The band gap, mean nearest-neighbour distance, density of states near the Fermi level and work function of 9 sheets that contain oxygen are given in the table. All of them were obtained from calculations with rev-vdW-DF2 in VASP 6.6.1.

```
crystal	form	band gap (eV)	mean nearest-neighbour distance (Å)	DOS within 0.2 eV of the Fermi level (states/eV per atom)	work function (eV)
CuSn2O3	single layer	0.000	2.15	0.2	4.415
VClO	single layer	0.000	2.08	0.8	5.364
CuO2	4 layers	0.000	1.94	1.1	7.846
In2O	turned 180°, In over In	0.000	2.43	0.1	4.301
MnOF	2 layers	0.000	1.90	0.2	6.722
IrO2	parallel, O over O	0.000	2.03	0.8	6.697
FeClO	single layer	0.000	2.05	1.0	6.581
CoO2	turned 180°, O over O	0.000	1.87	0.8	7.938
TaMoO4	single layer	0.000	2.05	0.3	7.534
```

As a rough guide, the crystals whose mean nearest-neighbour distance is larger are mostly the ones whose work function is smaller. An example that does not fit is TaMoO4, whose mean nearest-neighbour distance of 2.05 Å is larger than the 2.03 Å of IrO2, while its work function, at 7.534 eV, is larger than the 6.697 eV of IrO2. Of the crystals in the table, In2O has the largest mean nearest-neighbour distance (2.43 Å) and CoO2 the smallest mean nearest-neighbour distance (1.87 Å).